Using SIESTA 5.4.2 with LDA, the lattice parameter c, density of states near the Fermi level, mean nearest-neighbour distance and lattice parameter b were calculated for 7 crystals of space group Cmmm that contain carbon, and the table below gives the values.

```
crystal  c (Å)  DOS within 0.2 eV of the Fermi level (states/eV per atom)  mean nearest-neighbour distance (Å)  b (Å)
Hf4CN3    3.18                                                        0.3                                2.240   8.99
V4CN3     2.88                                                        0.7                                2.012   8.15
Hf4CN     3.25                                                        0.5                                2.213   7.48
Ta4CN3    3.10                                                        0.3                                2.160   8.75
Hf3TiC4   3.19                                                        0.1                                2.237   9.01
Ti4CN3    2.97                                                        0.3                                2.095   8.41
Nb4CN3    3.11                                                        0.4                                2.170   8.78
```

At one end of the range lies V4CN3, with a density of states near the Fermi level of 0.7 states/eV per atom. At the other lies Hf3TiC4, with 0.1 states/eV per atom. On the whole, a larger lattice parameter b goes with a lower density of states near the Fermi level in this table. An exception to the tendency is found in Nb4CN3 and Ti4CN3, where the lattice parameter b is larger for Nb4CN3 (8.78 Å versus 8.41 Å) while the density of states near the Fermi level of Nb4CN3 is higher (0.4 states/eV per atom versus 0.3 states/eV per atom). Replacing one element by the next one down its group, as in V4CN3 0.7 states/eV per atom, Nb4CN3 0.4 states/eV per atom, Ta4CN3 0.3 states/eV per atom, lowers the density of states near the Fermi level at each step.